Bulk modulus, shear modulus, density and minimum optical phonon frequency of crystals of space group Cm

This table gives 8 crystals of space group Cm with their bulk modulus, shear modulus, density and minimum optical phonon frequency, calculated in UPET 0.3.1 with PET-MAD-S 1.6.

```
crystal,bulk modulus (GPa),shear modulus (GPa),density (g/cm³),min. optical phonon at Γ (cm⁻¹)
ZnAg2SnSe3S,51,15,5.465,37
Zn6Cd2SeS7,68,26,4.472,40
SnPb5Se3S3,50,24,7.399,14
Si11Ge,86,55,2.593,101
GeSn4C,59,28,6.054,51
AlGa2P2N,101,64,3.989,120
Al2Ga5InP8,78,46,3.784,57
Si7C5,159,109,2.963,120
```

Density tends to be lower where bulk modulus is higher. GeSn4C and ZnAg2SnSe3S go against this: GeSn4C has the higher bulk modulus (59 GPa against 51 GPa) but the higher density (6.054 g/cm³ against 5.465 g/cm³).

SnPb5Se3S3 has the highest density at 7.399 g/cm³. Si11Ge has the lowest density at 2.593 g/cm³. Mean density: 6.306 g/cm³ for the 3 crystals that contain tin, 3.560 g/cm³ for the others.